# Results for point defects in crystals that contain chlorine: gap between filled and empty levels and maximum atomic spin moment

Calculations with PBEsol, performed in SIESTA 5.4.2, provide the gap between filled and empty levels and maximum atomic spin moment of the 7 point defects in crystals that contain chlorine tabulated below. All calculations used structures that had previously been relaxed with r2SCAN.

```
crystal      crystal structure                                      defect  gap between filled and empty levels (eV)  max. spin moment of an atom (μB)
Rb3Cr2Cl9             P6_3/mmc                  Re-doped, cell of 28 atoms                                     0.278                             2.795
CsRbNi2Cl6               P-6m2  Cl vacancy (site 2 of 2), cell of 29 atoms                                     0.227                             1.430
LaClO                   P4/nmm                   S-doped, cell of 48 atoms                                     0.298                             0.626
Na4AgCl5                  Immm                  Te-doped, cell of 30 atoms                                     0.042                             0.424
Mg4AsBr3Cl2              P-62m                                    12.5% Cu                                     0.177                             0.299
Ca2Br3Cl                    Pm                  Ag-doped, cell of 24 atoms                                     0.000                             0.270
InCl3                        –           Zn-doped, sheet, cell of 32 atoms                                     0.000                             0.123
```

The maximum atomic spin moment ranges from 0.123 μB for Zn-doped InCl3 to 2.795 μB for Re-doped Rb3Cr2Cl9. Ordering the crystals by maximum atomic spin moment shows that the gap between filled and empty levels mostly follows. Those with a larger maximum atomic spin moment usually have a larger gap between filled and empty levels. Against this tendency, Re-doped Rb3Cr2Cl9 has a larger maximum atomic spin moment than S-doped LaClO (2.795 μB and 0.626 μB) but a smaller gap between filled and empty levels (0.278 eV and 0.298 eV).